### Minimum optical phonon frequency, density, maximum zone-centre phonon frequency without LO shift and volume per atom in a set of crystals of space group Pm-3m

We calculated the minimum optical phonon frequency, density, maximum zone-centre phonon frequency without LO shift and volume per atom of 6 crystals of space group Pm-3m with PBEsol in VASP, and the table collects the results.

| crystal | min. optical phonon at Γ (cm⁻¹) | density (g/cm³) | max. phonon at Γ, no LO shift (cm⁻¹) | volume per atom (Å³) |
|---|---|---|---|---|
| Cu3IO | −109.4 | 7.703 | 313.5 | 14.380 |
| Rb3BrO | 21.1 | 3.611 | 181.8 | 32.401 |
| SnPb3Te4 | 22.6 | 7.908 | 86.1 | 32.827 |
| Rb3TeF | 47.8 | 4.083 | 186.8 | 32.778 |
| Ca3TeC | 76.0 | 3.538 | 355.9 | 24.390 |
| Sc3PbC | 126.3 | 6.411 | 503.0 | 18.343 |

The highest maximum zone-centre phonon frequency without LO shift belongs to Sc3PbC, at 503.0 cm⁻¹. The lowest belongs to SnPb3Te4, at 86.1 cm⁻¹. The volume per atom and the maximum zone-centre phonon frequency without LO shift tend to move in opposite directions: a larger volume per atom usually means a lower maximum zone-centre phonon frequency without LO shift. For Rb3TeF and Rb3BrO, the volume per atom is 32.778 Å³ and 32.401 Å³, and the maximum zone-centre phonon frequency without LO shift is 186.8 cm⁻¹ and 181.8 cm⁻¹. Here the crystal with the larger volume per atom has the higher maximum zone-centre phonon frequency without LO shift, against the tendency. Averaged over the 3 crystals that contain tellurium, the maximum zone-centre phonon frequency without LO shift is 209.6 cm⁻¹. For the remaining crystals the mean is 332.8 cm⁻¹. The phonon table lists imaginary frequencies as negative values. Where such values appear, the structure cannot be stable in the form used for the calculation.